For 6 crystals that contain lead, the table lists net spin moment per atom and degree of spin polarisation near the Fermi level. These are calculated values, obtained with PBE in CP2K. Just to be clear, the mean atomic masses are not computed results but are simply derived from the formulae.

```
crystal           structure  mean atomic mass (u)  net moment per atom (μB)  degree of spin polarisation (%)
Co3PbN                Pm-3m                 79.60                     0.790                            40.69
CrPbO3     cubic perovskite                 61.44                     0.400                           100.00
RuPbO3                  R3m                 71.25                     0.322                            10.79
CoPb2TeO6             Fm-3m                 69.69                     0.300                            98.98
ZrFePb2O6             Fm-3m                 65.75                     0.200                            99.97
HfRuPb2O6             Fm-3m                 79.00                     0.200                            96.73
```

If you compare two crystals, the one with the higher degree of spin polarisation near the Fermi level usually has the lower mean atomic mass. Take Co3PbN and RuPbO3, which do not fit: the degree of spin polarisation near the Fermi level of Co3PbN is higher (40.69 %, against 10.79 % for RuPbO3), whilst its mean atomic mass is higher (79.60 u, against 71.25 u).